We calculated maximum atomic spin moment and degree of spin polarisation near the Fermi level for 17 crystals that contain iron with WC in FLEUR MaX-R8.1, and the results are collected in the table below. All structures used here come from an earlier relaxation with PBEsol. The mean atomic mass column is worked out from the formula and is not an output of the calculations.

| crystal | structure | max. spin moment of an atom (μB) | degree of spin polarisation (%) | mean atomic mass (u) |
|---|---|---|---|---|
| Fe2C | Pnnm | 1.6 | 51.43 | 41.23 |
| Fe5Ni2 | C2/m | 2.3 | 5.63 | 56.66 |
| Fe3Ni2 | C2/m | 2.5 | 38.97 | 56.98 |
| FeCo | P4/nmm | 2.4 | 17.32 | 57.39 |
| FeCoNi | I4mm | 2.5 | 64.21 | 57.82 |
| Fe2Co3Ni3 | R-3m | 2.6 | 75.91 | 58.07 |
| NbFe2 | cubic Laves | 1.0 | 0.61 | 68.20 |
| ZnFeCuMo | P4mm | 2.4 | 35.09 | 70.18 |
| FeRu2Si | Heusler | 2.8 | 38.12 | 71.52 |
| FeCoPd | I4mm | 2.8 | 60.22 | 73.73 |
| Fe2Co3Pt | P-3m1 | 2.7 | 42.50 | 80.59 |
| Fe5Ni3Pt2 | P4/mmm | 2.7 | 45.37 | 84.55 |
| Fe3Pt | R-3m | 2.7 | 45.14 | 90.65 |
| FeCoNiPt | P4/mmm | 2.8 | 56.84 | 92.14 |
| HfFe2 | cubic Laves | 1.7 | 3.36 | 96.73 |
| FeAuPt2 | P4/mmm | 3.2 | 64.09 | 160.74 |
| FeAu3 | C2/m | 2.9 | 60.63 | 161.69 |

FeAuPt2 comes out on top for maximum atomic spin moment with 3.2 μB, while NbFe2 sits at the bottom with 1.0 μB. Sorting by mean atomic mass mostly sorts by maximum atomic spin moment as well: crystals with a higher mean atomic mass generally show a larger maximum atomic spin moment. Compare HfFe2 with Fe2Co3Ni3: HfFe2 has the higher mean atomic mass, 96.73 u against 58.07 u, and still its maximum atomic spin moment is smaller, 1.7 μB against 2.6 μB. The same kind of exception shows up for NbFe2 and Fe3Ni2. Although NbFe2 has the higher mean atomic mass of the two (68.20 u vs. 56.98 u), its maximum atomic spin moment of 1.0 μB is smaller than the 2.5 μB of Fe3Ni2. For maximum atomic spin moment, the mean is 2.8 μB across the 5 crystals that contain platinum and 2.3 μB across the others.